Computed formation energy, elastic constant C44 and elastic constant C12 of crystals of space group I4/mmm

Here we gather the calculated formation energy, elastic constant C44 and elastic constant C12 of 16 crystals of space group I4/mmm. Every value was obtained with PET-OMat-S using UPET 0.3.1.

| crystal | formation energy (eV/atom) | C44 (GPa) | C12 (GPa) |
|---|---|---|---|
| Pt5Ir4 | 0.07 | 122.23 | 192 |
| AlGa2Fe9 | −0.12 | 125.03 | −7 |
| YScSn | −0.67 | 35.05 | 45 |
| TiGa5Fe2 | −0.20 | 55.47 | 104 |
| Co4Pt5 | −0.08 | 117.85 | 85 |
| CoNi2Cu2 | 0.09 | 106.07 | 85 |
| Ta2MoC3 | −0.39 | 139.97 | 233 |
| Al2Ni5Cu | −0.42 | 126.73 | 74 |
| ZrHf4C5 | −0.99 | 151.21 | 142 |
| CoPtMo2 | −0.14 | 152.22 | 239 |
| Ni2Pd | 0.03 | 110.96 | 116 |
| VCo2Si2 | −0.35 | 47.64 | 168 |
| Al2Mo | −0.12 | 90.93 | 219 |
| NiAgRh2 | 0.27 | 84.42 | 165 |
| Al4Co2RhRu | −0.74 | 121.73 | 89 |
| Hf4CN3 | −1.65 | 131.19 | 115 |

No clear trend emerges when the elastic constant C44 is set against the elastic constant C12 for the crystals listed here. The elastic constant C12 ranges from −7 GPa for AlGa2Fe9 up to 239 GPa for CoPtMo2, so these two crystals mark the lowest and the highest elastic constant C12 in the table. A mean elastic constant C12 of 230 GPa is found for the 3 crystals that contain molybdenum, against 106 GPa for all the rest.